Calculated ionisation energy, electron affinity and net spin moment per atom of single layers that contain bromine

For 10 single layers that contain bromine, the ionisation energy, electron affinity and net spin moment per atom were calculated with r2SCAN using VASP 6.6.1. The results are tabulated below. Structure relaxation had been done earlier with PBEsol.

```
crystal     ionisation energy (eV)  electron affinity (eV)  net moment per atom (μB)
Na2ReIBr5                    6.701                    4.88                     0.333
NiSnBr4                      5.907                    4.96                     0.333
CoNiBr4                      6.395                    5.13                     0.833
CrSBr                        6.396                    5.30                     1.000
MgFeBr3Cl                    5.599                    5.12                     0.667
Na2ReI3Br3                   6.571                    4.88                     0.333
CrCoS2Br2                    6.223                    5.53                     0.500
Na2ReI4Br2                   6.535                    4.89                     0.333
Na2ReBr6                     6.818                    4.91                     0.333
TiBr3                        5.191                    5.04                     0.250
```

Crystals with a larger electron affinity mostly had a larger net spin moment per atom as well. Against this, TiBr3 had a larger electron affinity than Na2ReIBr5 (5.04 eV and 4.88 eV), while its net spin moment per atom was smaller (0.250 μB and 0.333 μB). The 4 crystals that contain rhenium had a mean electron affinity of 4.89 eV. The others had a mean of 5.18 eV.